**Calculated mean nearest-neighbour distance and formation energy of crystals that contain lead**

The table lists 10 crystals that contain lead together with their mean nearest-neighbour distance and formation energy. All values were calculated with LDA in CP2K 2026.2.

| crystal | structure | mean nearest-neighbour distance (Å) | formation energy (eV/atom) |
|---|---|---|---|
| SnPbSeC | P3m1 | 2.40 | 0.598 |
| MgCdPb2P4 | I-4 | 2.54 | -0.014 |
| GeSn2Pb3P6 | P31m | 2.45 | 0.100 |
| Pb3SeS2 | P2/m | 2.92 | -0.575 |
| HgPb5TeSe5 | P3m1 | 2.89 | -0.270 |
| SiPbC2 | P3m1 | 1.97 | 0.808 |
| GePbAs2 | R3m | 2.48 | 0.131 |
| Si5Pb3 | Amm2 | 2.46 | 0.299 |
| Sn2Pb3Te3SeS | C2 | 2.98 | -0.370 |
| Ge2Pb3S5 | R-3m | 2.77 | -0.484 |

The highest formation energy in the table belongs to SiPbC2, at 0.808 eV/atom. The lowest belongs to Pb3SeS2, at -0.575 eV/atom. Compare any two crystals in the table. In most cases, the one with the higher formation energy has the smaller mean nearest-neighbour distance.

HgPb5TeSe5 and Ge2Pb3S5 run against this tendency. Although HgPb5TeSe5 has the higher formation energy (-0.270 eV/atom, compared with -0.484 eV/atom for Ge2Pb3S5), its mean nearest-neighbour distance of 2.89 Å is larger than the 2.77 Å of Ge2Pb3S5. Some crystals here contain sulfur, namely 3 of them. Their formation energy averages -0.476 eV/atom. The rest average 0.236 eV/atom.